### Maximum shift of a host atom, outward shift of the neighbours and defect formation energy of aluminium vacancies in crystals that contain phosphorus

The table below lists the maximum shift of a host atom, outward shift of the neighbours and defect formation energy of 14 aluminium vacancies in crystals that contain phosphorus, all calculated with SevenNet-0 in SevenNet.

| crystal | crystal structure | defect | max. shift of a host atom (Å) | mean outward shift of neighbours (Å) | defect formation energy (eV) |
|---|---|---|---|---|---|
| Al2Ga2As3P | Pm | Al vacancy (next to 4 As), cell of 31 atoms | 0.3 | -0.298 | 2.48 |
| AlGa2Sb2P | P3m1 | Al vacancy, cell of 23 atoms | 0.3 | -0.293 | 1.05 |
| AlGa3P4 | Pmm2 | Al vacancy, cell of 31 atoms | 0.3 | -0.289 | 3.36 |
| Al5GaP6 | Cm | Al vacancy (site 3 of 5), cell of 35 atoms | 0.3 | -0.286 | 3.26 |
| Al3As2P | I-4m2 | Al vacancy (next to 4 As), cell of 29 atoms | 0.3 | -0.283 | 2.44 |
| GaAlP2 | I-42d | Al vacancy, cell of 31 atoms | 0.3 | -0.275 | 3.35 |
| Al4GaAsP4 | Cm | Al vacancy (site 1 of 4), cell of 29 atoms | 0.3 | -0.257 | 3.36 |
| Al3GaP4 | Cm | Al vacancy (site 1 of 3), cell of 31 atoms | 0.3 | -0.256 | 3.42 |
| Al6GaAs6P | Cm | Al vacancy (site 6 of 6), cell of 27 atoms | 0.3 | -0.252 | 2.68 |
| Al2In3P5 | R3m | Al vacancy (site 2 of 2), cell of 29 atoms | 0.5 | -0.241 | 3.63 |
| Al3AsP2 | P3m1 | Al vacancy (next to 4 P), cell of 23 atoms | 0.3 | -0.236 | 3.38 |
| Al10Sb5As4P | P1 | Al vacancy (site 4 of 10), cell of 39 atoms | 0.4 | -0.225 | 1.53 |
| Al2AsP | R3m | Al vacancy (next to 1 As and 3 P), +1.2% biaxial strain in the (0001) plane, cell of 51 atoms | 0.4 | -0.215 | 2.96 |
| Al5InAs3P3 | Cm | Al vacancy (site 1 of 5), cell of 23 atoms | 0.9 | 0.162 | 2.83 |

Of all the crystals in the table, the Al vacancy in Al2In3P5 has the highest defect formation energy, 3.63 eV, and the Al vacancy in AlGa2Sb2P the lowest, 1.05 eV. In this set of crystals, knowing the outward shift of the neighbours tells us little about the defect formation energy. The two show no clear connection. Compare the Al vacancy in Al2Ga2As3P and the Al vacancy in AlGa2Sb2P, whose outward shift of the neighbours values, -0.298 Å and -0.293 Å, nearly coincide. The defect formation energy is 2.48 eV for the Al vacancy in Al2Ga2As3P and 1.05 eV for the Al vacancy in AlGa2Sb2P, a clear difference. The energies below are for neutral defects, with the pure elements serving as the source and sink of atoms.